This table covers 19 crystals of four elements. It shows band gaps. These were computed with HSE06, using VASP. These calculations start from structures relaxed with PBE. The mean atomic mass is not a calculated result. It follows from the formula.

```
crystal	structure	band gap (eV)	mean atomic mass (u)
AlInCu2O4	P2/m	2.34	42
MgZn4SnO6	Cm	1.49	42
Ti2SnPbO6	P4/mmm	2.31	52
NaLaBiI	P4/mmm	0.22	124
Cs2Pb2I3Br3	Pmmm	2.08	130
KHf2BiO6	Pmm2	4.49	70
Sr2TiRuO6	I4/m	0.00	42
Ba2ScNbO6	Fm-3m	4.13	51
Sc8GaInN10	P-1	1.64	34
NaAgBrCl	R3m	3.62	62
NaBiTeSe	R3m	1.67	110
GaIn2As2N	P3m1	0.00	77
K2InAgCl6	Fm-3m	2.31	51
KScCd2F8	Cm	5.66	38
B3SbAsP	P3m1	1.11	43
Sr2NbAlO6	P4/mmm	1.78	39
Sc2AlBiO6	R3	3.63	42
Na2TaNbO6	Amm2	5.21	42
InAgSi2O6	I-42m	1.83	37
```

For the 3 crystals that contain potassium, the mean band gap comes to 4.15 eV. For all other crystals, it comes to 2.07 eV. In this table, mean atomic mass and band gap show no clear relation.